## Volume per atom and net spin moment per atom in crystals that contain platinum, calculated values

The table lists the volume per atom and net spin moment per atom of 10 crystals that contain platinum, calculated with PBEsol in VASP.

| crystal | structure | volume per atom (Å³) | net moment per atom (μB) |
|---|---|---|---|
| Mn2CdPtSb2 | Cm | 21.481 | 0.00 |
| K4NiPt | R-3m | 35.938 | 0.01 |
| V2NiPt5Si8 | Pm | 14.205 | 0.06 |
| V2Zn5Pt | C222 | 13.800 | 0.34 |
| CoNiPt2 | I4/mmm | 12.880 | 0.81 |
| Co5Ni2Pt3 | P3m1 | 12.146 | 1.06 |
| Co3PdPt2 | P4/mmm | 12.837 | 1.10 |
| FeCoNiPt | Imm2 | 11.904 | 1.33 |
| Fe2NiPt | P2/m | 12.202 | 1.56 |
| Fe5Co2Pd2Pt | Amm2 | 12.505 | 1.84 |

Where the net spin moment per atom is larger, the volume per atom is usually smaller. Fe5Co2Pd2Pt has a larger net spin moment per atom than Co5Ni2Pt3 (1.84 μB against 1.06 μB). Its volume per atom, at 12.505 Å³, is nevertheless larger than the 12.146 Å³ of Co5Ni2Pt3. At 35.938 Å³, the volume per atom of K4NiPt is the largest in the table. That of FeCoNiPt, at 11.904 Å³, is the smallest.